We calculated the lattice parameter a and density of states near the Fermi level of 9 crystals of space group I-4m2 that contain carbon with r2SCAN, using VASP. The results are shown in the table below.

\begin{tabular}{lrr}
\hline
crystal & a (Å) & DOS within 0.2 eV of the Fermi level (states/eV per atom) \\
\hline
Si5GeC4 & 3.18 & 0.14 \\
Si5Ge2C3 & 3.36 & 0.17 \\
Si4C & 3.52 & 0.06 \\
Si5C & 3.58 & 0.03 \\
Ge4SnC & 3.85 & 0.16 \\
Ta2Ge2SnC & 3.87 & 0.57 \\
Ge2SnPb2C & 4.18 & 0.23 \\
Ti2Mo2CN & 4.24 & 0.80 \\
HfMoCN & 4.46 & 0.45 \\
\hline
\end{tabular}

Among these crystals, the lattice parameter a is largest for HfMoCN, where it reaches 4.46 Å. It is smallest for Si5GeC4, at 3.18 Å. Comparing any two crystals in the table, the one with the higher density of states near the Fermi level will usually have the larger lattice parameter a too. This is a general pattern rather than a rule without exceptions. One exception is given by Si5GeC4 and Si5C, with values of density of states near the Fermi level of 0.14 states/eV per atom and 0.03 states/eV per atom and values of lattice parameter a of 3.18 Å and 3.58 Å. Here the crystal with the higher density of states near the Fermi level, Si5GeC4, has the smaller lattice parameter a. On average, the lattice parameter a is 3.41 Å for the 4 crystals that contain silicon and 4.12 Å for all the others.